Below are 19 crystals that contain oxygen. For each, the table gives volume per atom and static permittivity as calculated with r2SCAN in the unnamed code.

```
crystal         structure  volume per atom (Å³)  static relative permittivity
PbTiO3               P4mm                13.244                         39.97
ThZr2O6             P-31m                14.300                         25.18
AlCuO2               R-3m                 9.896                          9.05
Y2Ti2O7             Fd-3m                11.689                        212.23
NbSbO4             P2_1/c                14.011                         29.51
LiNbO3                R-3                11.137                         21.56
CeO2               rutile                15.750                         26.46
Na3VO4              I-42m                14.720                          5.04
Na2O         antifluorite                13.842                          6.50
LaYO3               P-3m1                14.995                         24.04
BeO              P4_2/mnm                 7.110                          6.78
Hf3SnO8                P2                12.158                         18.61
YAuSO                 R3m                20.562                         10.44
Pb3O4                Pbam                17.040                         22.79
PbSb2O6             P-31m                14.719                         16.13
LaCuO2           P6_3/mmc                18.088                         12.18
CdTiO3                R3c                11.308                         36.91
Zr2Si3GeO12            P2                14.922                          6.07
BaTe2O6              Cmcm                14.736                         26.94
```

Y2Ti2O7 has the highest static permittivity in the table, 212.23. Na3VO4 has the lowest static permittivity, 5.04. Sorting by volume per atom does not put the static permittivity in any clear order.